## Computed volume per atom and density, crystals that contain platinum

Scope: 12 crystals that contain platinum. Quantities: volume per atom and density. Method: EAM, run in LAMMPS. The column for mean atomic mass follows directly from each formula and involves no calculation of the crystal.

```
crystal     structure  volume per atom (Å³)  mean atomic mass (u)  density (g/cm³)
Fe4CoNi4Pt         Pm                  11.4                 71.22           10.380
Co2Ni9Pt       P4/mmm                  11.1                 70.10           10.484
CoNi6Pt        P4/mmm                  11.2                 75.77           11.263
Fe3Pd4Pt       P4/mmm                  13.6                 98.54           12.062
Co5CuPt2         P3m1                  12.0                 93.55           12.910
Ni4PdPt2          R3m                  12.8                104.48           13.545
Co2Ni4Pt3        C2/m                  11.9                104.21           14.487
CoPdPt           I4mm                  13.6                120.14           14.699
NiPt2        fluorite                  14.7                149.62           16.890
PtW3             P2/m                  16.2                186.65           19.131
Au5Pt3           P4mm                  16.3                196.26           19.944
AuPt3            Cmmm                  15.5                195.55           20.943
```

The extremes of volume per atom are 16.3 Å³ for Au5Pt3 and 11.1 Å³ for Co2Ni9Pt. The volume per atom and the mean atomic mass tend to rise together. Where the volume per atom is larger, the mean atomic mass is mostly higher. One exception is Fe3Pd4Pt against Ni4PdPt2: Fe3Pd4Pt has the larger volume per atom (13.6 Å³ against 12.8 Å³), yet its mean atomic mass is lower (98.54 u against 104.48 u). Averaged over the 6 crystals that contain cobalt, the volume per atom is 11.9 Å³. Over the remaining crystals it is 14.8 Å³.